### Computed distance to the site's neighbours and change in volume per atom for a set of point defects in crystals that contain arsenic

For 10 point defects in crystals that contain arsenic, the distance to the site's neighbours and change in volume per atom given below were obtained from CHGNet 0.3.0 calculations performed with the chgnet package.

```
crystal,crystal structure,defect,mean distance to neighbours (Å),change in volume (%)
Al2AsP,R3m,"Ge-doped, +1.2% biaxial strain in the (0001) plane, cell of 28 atoms",2.4957,0.748
GaInAs2,P-4m2,"Cd-doped, cell of 32 atoms",2.6707,0.963
In3AsP2,P3m1,"Se-doped, cell of 24 atoms",2.7865,1.750
Al5GaAs2P4,Cm,"Sb-doped, cell of 36 atoms",2.6446,1.456
Al2In2Sb2AsP,Pmm2,25% Sn,2.7174,3.715
Al3SbAsP,P3m1,"Se-doped, cell of 24 atoms",2.6338,1.185
In2AsN,P3m1,12.5% Cd,2.3198,-0.485
GaIn2As2P,P3m1,"Mg-doped, cell of 24 atoms",2.5874,-0.305
Al4As3P,Amm2,"Te-doped, cell of 64 atoms",2.7381,0.988
In5AsP4,R3m,"S-doped, cell of 40 atoms",2.6797,0.551
```

Crystals with a larger change in volume per atom tend to have a larger distance to the site's neighbours as well. An exception is Se-doped Al3SbAsP: its change in volume per atom (1.185 %) is larger than that of S-doped In5AsP4 (0.551 %), yet its distance to the site's neighbours (2.6338 Å) is smaller than that of S-doped In5AsP4 (2.6797 Å). The largest distance to the site's neighbours in the table is that of Se-doped In3AsP2, at 2.7865 Å, whereas In2AsN with 12.5% Cd, at 2.3198 Å, has the smallest.